Listed below are 10 zinc-doped crystals that contain silicon together with their density of states near the Fermi level, change in volume per atom and substitution energy. Each value is the result of a PBEsol calculation performed in the unnamed code.

| crystal | crystal structure | defect | DOS within 0.4 eV of the Fermi level (states/eV per atom) | change in volume (%) | substitution energy (eV) |
|---|---|---|---|---|---|
| MgSi | P-1 | Zn-doped, cell of 36 atoms | 0.28 | -0.71 | 0.80 |
| VMo4Si2Ge | I4/mcm | Zn-doped, cell of 32 atoms | 0.61 | -0.24 | 0.10 |
| Pd2Pt2SiGe | Cm | Zn-doped, cell of 36 atoms | 0.36 | 0.16 | 1.25 |
| Pt2Si | I4/mmm | Zn-doped, cell of 24 atoms | 0.32 | 0.25 | 1.54 |
| CuRh2Si | Heusler | Zn-doped, cell of 32 atoms | 0.39 | 0.32 | -0.70 |
| NbPt2Si3 | Pmc2_1 | Zn-doped, cell of 24 atoms | 0.39 | 0.56 | 1.25 |
| WSi2 | I4/mmm | Zn-doped, cell of 27 atoms | 0.19 | 1.01 | 3.75 |
| Co2PdPtSi4 | Pm | Zn-doped, cell of 32 atoms | 0.28 | 1.38 | 2.09 |
| Ni8Si3Ge | Pm | Zn-doped, cell of 24 atoms | 0.43 | 1.60 | 1.34 |
| TiNiSi2 | Pmmm | Zn-doped, cell of 32 atoms | 0.47 | 1.70 | 0.78 |

Crystals with a higher density of states near the Fermi level tend to have a lower substitution energy, although the relation is not strict. Not every pair follows the trend, however. Zn-doped Ni8Si3Ge has a higher density of states near the Fermi level than Zn-doped MgSi, with 0.43 states/eV per atom compared with 0.28 states/eV per atom, but its substitution energy of 1.34 eV is higher than the 0.80 eV of Zn-doped MgSi.

All defects are treated as neutral, and their energies refer to atoms exchanged with the pure elements.